# Crystals of space group Cmc2_1: band gaps

The table below gives the band gaps of 14 crystals of space group Cmc2_1, which I calculated with LDA in SIESTA. The crystal structures were relaxed beforehand with PBEsol. Unlike the other columns, the mean atomic mass is fixed by the formula.

```
crystal    mean atomic mass (u)  band gap (eV)
Ba2YInSe5                 97.03            1.0
Sr2YInSe5                 85.98            1.2
AlIn2As3                  80.23            0.3
Ca2YInSe5                 75.42            1.3
BaSrSnO4                  58.24            2.6
Ga2InN3                   49.38            1.0
CrMo2N3                   47.65            0.0
MoCS                      46.67            0.0
Zr3N2O3                   43.71            2.7
MgZn2O3                   33.84            1.6
NaSi2N3                   20.20            4.4
Si2N2O                    20.04            5.1
Al2BN3                    17.80            4.6
AlB2N3                    15.10            4.8
```

I find a steady decrease in band gap as one element moves down its group: Ca2YInSe5 1.3 eV, Sr2YInSe5 1.2 eV, Ba2YInSe5 1.0 eV. Where the mean atomic mass is higher, the band gap tends to be smaller. Sr2YInSe5 and CrMo2N3 go against this: Sr2YInSe5 has the higher mean atomic mass of the two (85.98 u against 47.65 u), yet its band gap is larger (1.2 eV against 0.0 eV). Taking only the 7 crystals that contain nitrogen, the mean band gap is 3.2 eV, compared with 1.1 eV for all other entries.